Table of shear modulus, lattice parameter c and bulk modulus for crystals of space group Pc that contain arsenic

The table lists the shear modulus, lattice parameter c and bulk modulus of 7 crystals of space group Pc that contain arsenic, calculated with PET-OMat-S in UPET 0.3.1.

```
crystal,shear modulus (GPa),c (Å),bulk modulus (GPa)
TaNbAsN,45.95,6.20,130
Nb4SbAsN2,60.76,6.62,162
AlBSbAs,44.30,6.67,68
Nb4Bi2SbAs,51.49,6.74,122
Ga4SbAs2P,37.88,7.10,57
ZnSiSbAs,32.99,7.12,56
In4SbAs3,23.09,7.72,44
```

As a tendency, the bulk modulus is higher in those crystals whose shear modulus is higher. Compare Nb4Bi2SbAs and TaNbAsN: the first has the higher shear modulus, 51.49 GPa against 45.95 GPa, but its bulk modulus is lower, 122 GPa against 130 GPa.